## Point defects in crystals that contain hafnium: distance to the site's neighbours and change in volume per atom

This brief covers 10 point defects in crystals that contain hafnium. The distance to the site's neighbours and change in volume per atom in the table come from my PBEsol calculations in Quantum ESPRESSO.

| crystal | crystal structure | defect | mean distance to neighbours (Å) | change in volume (%) |
|---|---|---|---|---|
| HfC | rock salt | 25% Nb | 2.28 | -2.8 |
| HfZn2 | cubic Laves | Ti-doped, cell of 24 atoms | 3.00 | -1.1 |
| ZrHf3Al2N2 | P3m1 | 25% Ga | 3.03 | -0.4 |
| Ba2ZrHfO6 | P4/mmm | 25% K | 2.99 | -0.2 |
| HfVSi | P4/nmm | 12.5% Zr | 2.71 | 0.3 |
| YHfC4 | Pmmm | 16.7% Ca | 2.79 | 0.3 |
| Hf3TiC4 | Pmmm | Ta-doped, cell of 32 atoms | 2.25 | 0.4 |
| HfTi3Si4 | Pm | 16.7% Nb | 2.64 | 0.4 |
| HfNbO4 | P-4m2 | Ta-doped, cell of 24 atoms | 1.91 | 0.5 |
| HfTiBN | R3m | 25% C | 2.22 | 0.8 |

The largest distance to the site's neighbours in the table belongs to ZrHf3Al2N2 with 25% Ga, at 3.03 Å, and the smallest to Ta-doped HfNbO4, at 1.91 Å. I see a tendency for a larger distance to the site's neighbours to go with a smaller change in volume per atom. It is not without exceptions. Ba2ZrHfO6 with 25% K and HfC with 25% Nb do not fit the tendency. With 2.99 Å against 2.28 Å, Ba2ZrHfO6 with 25% K has the larger distance to the site's neighbours, while its change in volume per atom of -0.2 % is larger than the -2.8 % of HfC with 25% Nb.